The table lists the elastic constant C13, elastic constant C33, elastic constant C11 and volume per atom of 17 crystals that contain barium. We calculate all values with MACE-MPA-0 in MACE 0.3.16.

```
crystal	C13 (GPa)	C33 (GPa)	C11 (GPa)	volume per atom (Å³)
BaSrHfTiO6 (P4_2/mmc)	94.95	307.0	302.2	13.602
Ba2MoGeO6 (P4/mmm)	94.59	241.5	205.5	13.492
BaFe2SbP (I4mm)	83.97	131.4	145.2	20.318
BaZrHfSnO6 (R3m)	78.06	201.5	235.7	15.213
BaFeCoAs2 (I-4m2)	76.17	101.4	143.1	19.770
Ba2ZrHfN4 (P4mm)	74.65	143.1	145.8	18.560
Ba3RhSbO7 (I4mm)	69.61	121.1	174.9	15.800
Ba4ScTa2SbO12 (P4/mmm)	64.45	200.3	226.4	14.988
Ba2TaPbO6 (P4/mmm)	63.34	187.7	227.9	16.160
BaZrS3 (P3m1)	45.66	71.3	45.7	25.768
Ba2ZnHgO4 (P4/mmm)	27.55	87.6	102.5	19.401
BaMgPCl (P4/nmm)	25.07	82.2	52.9	26.757
BaZrS3 (P6_3/mmc)	18.70	112.3	66.6	26.550
BaCaCu2Se4 (P4/mmm)	16.07	67.0	93.4	25.695
Ba3CaSb2O (P4/mmm)	13.44	105.4	33.2	42.416
BaCa2PbSe (P4/mmm)	4.56	63.7	61.5	38.670
Ba3C (P6_3/mcm)	0.56	44.7	19.4	45.818
```

BaSrHfTiO6 has the highest elastic constant C33 in the table (307.0 GPa), and Ba3C has the lowest elastic constant C33 (44.7 GPa). Crystals with a higher elastic constant C11 tend to have a higher elastic constant C33 as well. BaCaCu2Se4 does not follow this trend. Its elastic constant C11 is higher than that of Ba3CaSb2O (93.4 GPa against 33.2 GPa), but its elastic constant C33 is lower (67.0 GPa against 105.4 GPa).